## Calculated formation energy and minimum direct gap of crystals that contain silicon

This table gives calculated values, not measured ones: the formation energy and minimum direct gap of 15 crystals that contain silicon, obtained with PBE in VASP 6.6.1.

\begin{tabular}{lrrr}
\hline
crystal & structure & formation energy (eV/atom) & minimum direct gap (eV) \\
\hline
SiGe & Pnma & 0.031 & 0.261 \\
Si4GeC5 & Cm & -0.138 & 2.017 \\
Y2Si2O7 & P2\_1/m & -3.244 & 5.322 \\
YNbSi2O8 & I-4 & -2.844 & 2.742 \\
Si14GeSn & Amm2 & 0.041 & 0.631 \\
ZrSi5N8 & Pm & -1.027 & 2.692 \\
Si5Sn & Imm2 & 0.075 & 0.585 \\
Hf2SiGeO8 & R3m & -2.785 & 4.463 \\
Hf3SiO8 & P-43m & -3.311 & 4.282 \\
SiSnS4 & P2 & -0.386 & 1.573 \\
CdSiO3 & R-3c & -1.830 & 2.397 \\
Si4GeSnO12 & C2 & -2.343 & 3.705 \\
Si4Ge5Sn & I-4m2 & 0.056 & 0.282 \\
Si3CO8 & Cmmm & -1.709 & 1.964 \\
TiSiO4 & P-6m2 & -2.925 & 3.849 \\
\hline
\end{tabular}

Crystals with a larger minimum direct gap mostly have a lower formation energy. The tendency does not hold between Si5Sn and SiGe: the minimum direct gap is 0.585 eV for Si5Sn and 0.261 eV for SiGe, but the formation energy is 0.075 eV/atom for Si5Sn and 0.031 eV/atom for SiGe, so Si5Sn has the higher formation energy. Likewise, Hf2SiGeO8 reaches a larger minimum direct gap than TiSiO4, 4.463 eV compared with 3.849 eV, while its formation energy is higher, with -2.785 eV/atom for Hf2SiGeO8 and -2.925 eV/atom for TiSiO4. SiGe marks the lower end of the minimum direct gap values with 0.261 eV, and Y2Si2O7 the upper end with 5.322 eV.